Results for crystals of three elements: band gaps

We calculated band gaps for 9 crystals of three elements with PW91 in GPAW 26.7.0, and the results are collected in the table below. We did not relax the structures in this step. That had already been done with r2SCAN. Unlike the other columns, mean atomic mass follows from the chemical formula alone.

```
crystal         structure  mean atomic mass (u)  band gap (eV)
YNbO4               P-4m2                  41.0           1.70
In3AsP2              Imm2                  80.2           0.21
TiNbO4             Pmn2_1                  34.1           0.00
AlPO4              C222_1                  20.3           5.92
SiGeSn2              P2/c                  84.5           0.00
KNbO3    cubic perovskite                  36.0           1.56
Si5GeN8                Pm                  23.2           4.14
ScAlN2                 Cm                  25.0           2.65
ZrTiSi2              Pmmm                  48.8           0.00
```

In most cases a higher mean atomic mass goes along with a smaller band gap. YNbO4 goes against this: its mean atomic mass is higher than that of TiNbO4 (41.0 u against 34.1 u), yet its band gap is larger (1.70 eV against 0.00 eV).